### Single layers: work function and density of states near the Fermi level

None of the numbers in this table were measured. They are the work function and density of states near the Fermi level of 8 single layers, computed with PBE+D3(BJ) in VASP 6.6.1.

```
crystal    work function (eV)  DOS within 0.2 eV of the Fermi level (states/eV per atom)
TiSnSe4                  5.64                                                      0.209
HfTaSn2S8                5.67                                                      0.144
HfSnSe4                  5.77                                                      0.208
ZrSnSe4                  5.82                                                      0.204
VSnS4                    5.95                                                      0.434
TiMoS4                   6.09                                                      0.545
HfMoS4                   6.14                                                      0.507
Mn2FeO6                  7.25                                                      0.546
```

The largest work function belongs to Mn2FeO6 (7.25 eV), while TiSnSe4 has the smallest (5.64 eV). As a rule of thumb, the work function follows the density of states near the Fermi level here. A crystal whose density of states near the Fermi level is higher mostly has a work function that is larger.

The tendency does not hold everywhere. Compared with ZrSnSe4, TiSnSe4 has a higher density of states near the Fermi level (0.209 states/eV per atom against 0.204 states/eV per atom) but a smaller work function (5.64 eV against 5.82 eV). The 5 crystals that contain tin have a mean work function of 5.77 eV, while the rest average 6.49 eV.